# Computed minimum direct gaps of crystals of space group Fdd2

The minimum direct gaps of 8 crystals of space group Fdd2, calculated at the PBE level with GPAW 26.7.0, are listed in the table. All calculations were carried out on structures previously relaxed with r2SCAN. The mean atomic mass is not a calculated result but follows directly from the chemical formula.

| crystal | mean atomic mass (u) | minimum direct gap (eV) |
|---|---|---|
| NaBiTe2 | 122 | 0.98 |
| Au2O3 | 88 | 1.21 |
| P2Se5 | 65 | 0.67 |
| HfP2S6 | 48 | 2.34 |
| ZrP2S6 | 38 | 2.03 |
| TiP2S6 | 34 | 1.40 |
| P2S5 | 32 | 1.56 |
| P2O5 | 20 | 5.65 |

In most cases, the mean atomic mass is lower where the minimum direct gap is larger. An exception is provided by HfP2S6 and TiP2S6: HfP2S6 has the larger minimum direct gap (2.34 eV against 1.40 eV), yet its mean atomic mass is higher (48 u against 34 u).